# Distance to the site's neighbours and change in volume per atom across point defects in crystals that contain gallium

The table below lists the distance to the site's neighbours and change in volume per atom of 9 point defects in crystals that contain gallium, all calculated with optPBE-vdW in VASP.

```
crystal,crystal structure,defect,mean distance to neighbours (Å),change in volume (%)
InGaZnO4,R3m,"Cr-doped, cell of 28 atoms",2.06,-2.5
La2GaIn,P4/mmm,"Cu-doped, cell of 32 atoms",3.24,-0.3
MgGa3Ni4,R-3m,"Al-doped, cell of 32 atoms",2.50,-0.3
Ba5Ga5Sn,P-6m2,"Pb-doped, cell of 44 atoms",3.57,0.2
GaSb,zinc blende,3.7% Ag,2.72,0.3
Ga3CuAs2Te2,P-4m2,"S-doped, cell of 32 atoms",2.55,0.4
Ti2GaN,P6_3/mmc,25% C,2.11,1.4
Ga4CdSb4Se,R3m,"I-doped, cell of 40 atoms",3.05,2.2
Mg2GaCuSe4,I-42m,"I-doped, cell of 40 atoms",2.89,2.5
```

In this table there is no clear relation between distance to the site's neighbours and change in volume per atom. Distance to the site's neighbours runs from 2.06 Å for Cr-doped InGaZnO4 up to 3.57 Å for Pb-doped Ba5Ga5Sn.